This screening covered 10 crystals that contain beryllium. Their effective electron mass, mean nearest-neighbour distance and band gap were computed with r2SCAN in VASP 6.6.1 and are collected in the table. Keep in mind that the mean atomic mass is taken from the formula and is not an output of the calculations.

```
crystal      structure  electron mass (mₑ)  mean nearest-neighbour distance (Å)  band gap (eV)  mean atomic mass (u)
NaBeAgSnSe4        I-4                 0.2                                2.420           0.60                 71.81
K4BeAsP            R3m                 0.3                                2.767           1.42                 38.76
Zn3Be2HgS6        P3m1                 0.3                                2.243           1.35                 50.59
BeGeAs2          I-42d                 0.3                                2.303           0.92                 57.87
Mg3BeTe4         P-43m                 0.3                                2.612           2.94                 74.04
BeS           wurtzite                 0.4                                2.109           4.11                 20.54
BePbS2            P3m1                 0.5                                2.317           1.03                 70.08
La2BeSb2Te       P-6m2                 0.6                                2.763           0.92                109.66
Be8S7O            Imm2                 0.6                                1.957           3.21                 19.53
Zn2BeF6           C222                 0.7                                1.702           5.59                 28.20
```

At the two ends of the mean nearest-neighbour distance range stand K4BeAsP, at the top with 2.767 Å, and Zn2BeF6, at the bottom with 1.702 Å. Where the mean nearest-neighbour distance is larger, the mean atomic mass is usually higher too. K4BeAsP goes against the trend when set beside NaBeAgSnSe4. Its mean nearest-neighbour distance is larger, 2.767 Å against 2.420 Å, while its mean atomic mass is lower, 38.76 u against 71.81 u. With almost equal mean nearest-neighbour distance, 2.767 Å for K4BeAsP and 2.763 Å for La2BeSb2Te, the two crystals still differ clearly in mean atomic mass: 38.76 u and 109.66 u.